The table lists the density of states near the Fermi level and net spin moment per atom of 8 crystals that contain gadolinium, which we calculate with PBEsol in Elk 10.4.9.

| crystal | structure | DOS within 0.2 eV of the Fermi level (states/eV per atom) | net moment per atom (μB) |
|---|---|---|---|
| GdZn2 | cubic Laves | 0.636 | 0.00 |
| GdRh3B | Pm-3m | 0.690 | 1.40 |
| GdNi3B | Pm-3m | 0.950 | 1.45 |
| GdAl2 | cubic Laves | 0.561 | 2.46 |
| GdAs | rock salt | 0.107 | 3.49 |
| GdCu | CsCl type | 0.885 | 3.57 |
| GdZn | CsCl type | 1.009 | 3.74 |
| Gd2C | R-3m | 0.685 | 5.09 |

At 1.009 states/eV per atom, the density of states near the Fermi level of GdZn exceeds that of every other crystal here, and at 0.107 states/eV per atom, the density of states near the Fermi level of GdAs falls below all the rest. Across the table, the density of states near the Fermi level gives no clear guide to the net spin moment per atom. A density of states near the Fermi level of 0.690 states/eV per atom for GdRh3B and 0.685 states/eV per atom for Gd2C puts the two close together, but the net spin moment per atom sets them apart: 1.40 μB against 5.09 μB.